# Crystals of space group I-42m that contain tin and their calculated elastic constant C44 and minimum optical phonon frequency

For 7 crystals of space group I-42m that contain tin, the table gives the elastic constant C44 and minimum optical phonon frequency as obtained from PET-OMAD-S calculations carried out with UPET.

```
crystal     C44 (GPa)  min. optical phonon at Γ (cm⁻¹)
Ga4GeSn3         3.27                            33.38
Ga4SiSn3         4.69                            24.70
Na2CdSnTe4       9.60                            36.03
Li2ZnSnS4       20.64                            88.43
ZnAg2SnS4       27.84                            50.54
Cu2ZnSnSe4      34.46                            59.15
CaRu4Sn6        71.89                            74.55
```

The highest minimum optical phonon frequency in the table belongs to Li2ZnSnS4 (88.43 cm⁻¹), the lowest to Ga4SiSn3 (24.70 cm⁻¹). If the crystals are compared in pairs, the one with the higher elastic constant C44 mostly has the higher minimum optical phonon frequency too. Cu2ZnSnSe4 and Li2ZnSnS4 show that the rule can fail. The elastic constant C44 is higher for Cu2ZnSnSe4 (34.46 GPa) than for Li2ZnSnS4 (20.64 GPa), whereas the minimum optical phonon frequency is lower for Cu2ZnSnSe4 (59.15 cm⁻¹) than for Li2ZnSnS4 (88.43 cm⁻¹). The mean minimum optical phonon frequency is 66.04 cm⁻¹ for the 3 crystals that contain zinc and 42.16 cm⁻¹ for all other crystals in the table.